Below you will find 14 films that contain sulfur, each with its band gap and electron affinity. These numbers were calculated, not measured: the method is PBE+D3, and the program is CP2K 2026.2. The crystal structures themselves come from an earlier relaxation with PBE, a separate method.

```
crystal            crystal structure                    film  band gap (eV)  electron affinity (eV)
ZnS(10-10)                  wurtzite                  13.3 Å            2.2                   3.881
Cd5Te4S(11-20)                   R3m                   9.2 Å            1.4                   4.003
CuSbS2(010)                     Pnma                   3.8 Å            0.8                   4.169
La2SO2(11-20)                  P-3m1                  10.2 Å            2.4                   1.607
Li4SiGeS6(010)                    Cm                   5.9 Å            2.4                   3.430
Zn6Cd2S7O(11-20)                   –   8 Å, O at the surface            1.9                   4.031
Cd3HgSe2S2(010)                   Cm                   4.3 Å            2.1                   3.877
AgPS3(110)                      C2/m                  17.0 Å            1.4                   4.312
BaSeS(010)                        Cc                   4.9 Å            1.6                   3.834
GaInS3(010)                       Cm                   5.8 Å            1.9                   4.352
Cd5Te2Se2S(11-20)                R3m                   6.7 Å            1.5                   3.874
Zn3CdS4(11-20)                     –   8 Å, S at the surface            2.3                   3.915
In2S3(10-11)                    R-3c                  11.0 Å            1.0                   5.309
Zn6Cd2TeS7(11-20)                  –  8 Å, Te at the surface            2.3                   3.605
```

The 4 crystals that contain zinc have a mean band gap of 2.2 eV. For the others, the mean is 1.6 eV. As a general tendency, the electron affinity is smaller where the band gap is larger. Here is one case that does not fit: the band gap is 1.9 eV for GaInS3(010) and 1.4 eV for Cd5Te4S(11-20), while the electron affinity is 4.352 eV for GaInS3(010) and 4.003 eV for Cd5Te4S(11-20), so GaInS3(010) has the larger electron affinity of the two.